Using VASP with r2SCAN+D3(BJ), I calculated the maximum gap near the Fermi level and substitution energy of 12 point defects in crystals that contain antimony, as listed below.

```json
[
  {"crystal": "Bi3Sb3Te5Se4", "crystal structure": "P1", "defect": "As-doped, cell of 30 atoms", "max. gap near the Fermi level (eV)": 0.4, "substitution energy (eV)": 1.137},
  {"crystal": "SbBr3", "crystal structure": "R-3", "defect": "Pb-doped, cell of 32 atoms", "max. gap near the Fermi level (eV)": 2.7, "substitution energy (eV)": 0.039},
  {"crystal": "Bi2Sb4Te9", "crystal structure": "Cm", "defect": "Br-doped, cell of 30 atoms", "max. gap near the Fermi level (eV)": 0.2, "substitution energy (eV)": -0.332},
  {"crystal": "BiSb3Te3Se3", "crystal structure": "R3m", "defect": "S-doped, cell of 30 atoms", "max. gap near the Fermi level (eV)": 0.4, "substitution energy (eV)": -0.143},
  {"crystal": "Bi3SbTe5Se", "crystal structure": "R3m", "defect": "As-doped, cell of 40 atoms", "max. gap near the Fermi level (eV)": 0.5, "substitution energy (eV)": 1.244},
  {"crystal": "Bi2Sb2Te3Se3", "crystal structure": "R3m", "defect": "Br-doped, cell of 40 atoms", "max. gap near the Fermi level (eV)": 0.4, "substitution energy (eV)": 0.015},
  {"crystal": "Sb2Te3", "crystal structure": "R-3m", "defect": "Ga-doped, cell of 35 atoms", "max. gap near the Fermi level (eV)": 0.2, "substitution energy (eV)": -0.059},
  {"crystal": "BiSb3Te5Se", "crystal structure": "R3m", "defect": "P-doped, cell of 40 atoms", "max. gap near the Fermi level (eV)": 0.5, "substitution energy (eV)": 1.246},
  {"crystal": "Sb2TeSe2", "crystal structure": "R3m", "defect": "Cl-doped, cell of 35 atoms", "max. gap near the Fermi level (eV)": 0.5, "substitution energy (eV)": -0.141},
  {"crystal": "SbI3", "crystal structure": "R-3", "defect": "Pb-doped, cell of 32 atoms", "max. gap near the Fermi level (eV)": 2.3, "substitution energy (eV)": -0.191},
  {"crystal": "Sb2Se3", "crystal structure": "Pnma", "defect": "Cl-doped, cell of 40 atoms", "max. gap near the Fermi level (eV)": 0.8, "substitution energy (eV)": -0.212},
  {"crystal": "BiSbTeSe2", "crystal structure": "R3m", "defect": "P-doped, cell of 35 atoms", "max. gap near the Fermi level (eV)": 0.8, "substitution energy (eV)": 1.268}
]
```

In terms of substitution energy, P-doped BiSbTeSe2 was at the top with 1.268 eV and Br-doped Bi2Sb4Te9 at the bottom with -0.332 eV. The substitution energy did not follow the maximum gap near the Fermi level in any clear way here. For the 7 crystals that contain bismuth, the substitution energy averaged 0.634 eV, compared with -0.113 eV for the remaining ones. Defect energies were computed for neutral defects, with atoms exchanged with the pure elements.